## Results for crystals that contain bismuth, density and maximum zone-centre phonon frequency without LO shift

This log entry collects the density and maximum zone-centre phonon frequency without LO shift of 12 crystals that contain bismuth, calculated at the SevenNet-0+D3(BJ) level in SevenNet. The mean atomic mass is not a calculated result but follows directly from the formula.

```
crystal,mean atomic mass (u),density (g/cm³),"max. phonon at Γ, no LO shift (cm⁻¹)"
Sr2NbBiO6 (Amm2),57.31,4.08,804
BiSbTe2Se (R3m),132.98,7.15,163
BiSbTeSe2 (C2/m),123.26,7.07,174
LiBiO2 (I4_1/amd),61.98,7.90,317
LiBiO3 (R-3),52.78,7.02,538
Bi3SbTe4S2 (Cm),132.32,7.27,218
Ba2NbBiO6 (Amm2),67.25,6.61,736
TaPb2BiO6 (Amm2),90.03,8.83,784
In2BiSbTe6 (R3m),132.60,7.05,162
Bi2Sb4Te7Se2 (Cm),130.41,7.01,167
Ca2NbBiO6 (Amm2),47.80,3.72,818
GaInBi2O6 (P-6m2),69.85,7.97,609
```

Ca2NbBiO6 has the highest maximum zone-centre phonon frequency without LO shift of the set, 818 cm⁻¹, while the lowest maximum zone-centre phonon frequency without LO shift is that of In2BiSbTe6, 162 cm⁻¹. Sorting by mean atomic mass roughly reverses the order by maximum zone-centre phonon frequency without LO shift, with a higher mean atomic mass usually meaning a lower maximum zone-centre phonon frequency without LO shift.

Not every pair follows the tendency. The mean atomic mass of TaPb2BiO6 is higher than that of LiBiO2 (90.03 u versus 61.98 u), while its maximum zone-centre phonon frequency without LO shift of 784 cm⁻¹ is higher than the 317 cm⁻¹ of LiBiO2. The 5 crystals that contain tellurium have a mean maximum zone-centre phonon frequency without LO shift of 177 cm⁻¹, against 658 cm⁻¹ for the rest. Down one group of the periodic table: Ca2NbBiO6 818 cm⁻¹, Sr2NbBiO6 804 cm⁻¹, Ba2NbBiO6 736 cm⁻¹. The maximum zone-centre phonon frequency without LO shift goes down with each step.

Not all of these crystals are known to be makeable, and calculations like these cannot tell. Some are paper crystals only.